For 19 films that contain palladium, the work function, surface energy and density of states near the Fermi level were calculated with PBEsol, using Quantum ESPRESSO 7.5, and the results are collected in the table.

```
crystal         crystal structure    film  work function (eV)  surface energy (J/m²)  DOS within 0.2 eV of the Fermi level (states/eV per atom)
Pd5PtGe3(010)                Amm2  17.3 Å                4.77                    1.6                                                        0.3
Pd2Si(10-10)                P-62m  11.2 Å                4.84                    1.7                                                        0.3
NiPdSi4(11-20)               R-3m   7.9 Å                4.71                    1.1                                                        0.3
LiInAgPd(110)               F-43m   4.5 Å                4.13                    1.0                                                        0.3
Pd2SiGe(010)               Pmc2_1  18.5 Å                4.37                    1.8                                                        0.4
AlPd(110)               CsCl type   8.6 Å                4.80                    1.4                                                        0.4
NiPdSiGe(100)              Pmn2_1   5.2 Å                4.52                    1.6                                                        0.4
PdSe2(010)                   Pa-3  12.7 Å                4.91                    0.4                                                        0.5
ZnAl4Pd(11-20)               R-3m   4.2 Å                4.48                    1.3                                                        0.5
InPd(110)               CsCl type   6.9 Å                4.51                    1.0                                                        0.5
PdPb2(101)                 I4/mcm   8.9 Å                4.03                    0.7                                                        0.6
LaInPd2(10-10)           P6_3/mmc  12.0 Å                3.38                    1.4                                                        0.6
Fe3Pd(110)                  Fm-3m   4.1 Å                4.75                    2.1                                                        1.0
YNbPd(110)                   I4mm  11.4 Å                3.61                    1.4                                                        1.1
MnCoNiPd(110)                Pmm2   4.2 Å                4.88                    2.0                                                        1.1
CoPd(11-20)                  R-3m   5.3 Å                4.63                    2.1                                                        1.2
Ti2Pd(100)                 I4/mmm   7.7 Å                3.76                    2.4                                                        1.3
Ni2Pd(11-20)            CdI2 type   5.2 Å                4.72                    2.2                                                        1.9
PdPt(11-20)                  R-3m   9.6 Å                5.13                    2.2                                                        1.9
```

The largest work function in this set belongs to PdPt(11-20) (5.13 eV) and the smallest to LaInPd2(10-10) (3.38 eV). In these data the work function does not follow the surface energy in any evident way. A mean work function of 4.01 eV is found for the 3 crystals that contain indium, compared with 4.56 eV for all others.